This entry records elastic constant C33, elastic constant C12 and effective hole mass for 7 crystals that contain tin. None of the values are measured: each comes from a PBEsol calculation in CP2K.

```
crystal,structure,C33 (GPa),C12 (GPa),hole mass (mₑ)
Ba2ZrSnO6,P4/mmm,280.9,90.10,1.14
SnSb2O6,P-31m,87.1,105.08,0.56
Ti3SnS8,P-4,34.3,6.08,1.69
Ge4SnTe2S3,R3m,53.4,26.11,0.16
SnPb4Te5,I4/mmm,121.1,46.97,0.11
ZnSnO3,R32,230.3,141.69,1.64
BaSnPCl,R3m,28.4,16.76,0.88
```

For effective hole mass, the extremes are Ti3SnS8 at 1.69 mₑ and SnPb4Te5 at 0.11 mₑ, the former being the largest and the latter the smallest in the set. Effective hole mass and elastic constant C12 do not appear to be connected in any clear way across these crystals.